Table of basal-plane phonon-limited resistivity at 300 K and density: crystals that contain scandium

The table below lists the basal-plane phonon-limited resistivity at 300 K and density of 15 crystals that contain scandium, all calculated with r2SCAN in the unnamed code.

```
crystal      structure  basal-plane phonon-limited resistivity at 300 K (μΩ cm)  density (g/cm³)
ScAu2           I4/mmm                                                     9.58            13.27
ScHfN2          P4/mmm                                                    10.42             9.15
ScCu2           I4/mmm                                                    11.97             6.42
Sc3Al3Ga2Pt      P-62m                                                    41.39             5.76
Sc2AsTe           R-3m                                                    19.89             5.29
Sc2AsSe           R-3m                                                    17.96             4.93
Sc2AsO            R-3m                                                   103.84             4.87
Sc2GeSe           R-3m                                                    24.41             4.80
Sc3Al3Ga2Ni      P-62m                                                    29.66             4.49
Sc2SeS            R-3m                                                    37.99             4.39
ScTi5            P-62m                                                    55.39             4.30
Sc2AsS            R-3m                                                    19.17             4.27
Sc2O          I4_1/amd                                                    63.91             3.78
Sc2N          I4_1/amd                                                   111.34             3.60
ScS          NiAs type                                                    34.20             3.55
```

A higher basal-plane phonon-limited resistivity at 300 K usually goes with a lower density in this table. Sc3Al3Ga2Pt and Sc2AsS run counter to this tendency. Sc3Al3Ga2Pt has the higher basal-plane phonon-limited resistivity at 300 K of the two, 41.39 μΩ cm against 19.17 μΩ cm, but a higher density, 5.76 g/cm³ against 4.27 g/cm³. A second departure is seen for Sc2AsO relative to ScS: the basal-plane phonon-limited resistivity at 300 K of Sc2AsO is higher, 103.84 μΩ cm versus 34.20 μΩ cm, whereas its density is higher, 4.87 g/cm³ versus 3.55 g/cm³. Among the crystals listed, Sc2N has the highest basal-plane phonon-limited resistivity at 300 K, at 111.34 μΩ cm, while ScAu2 has the lowest, at 9.58 μΩ cm.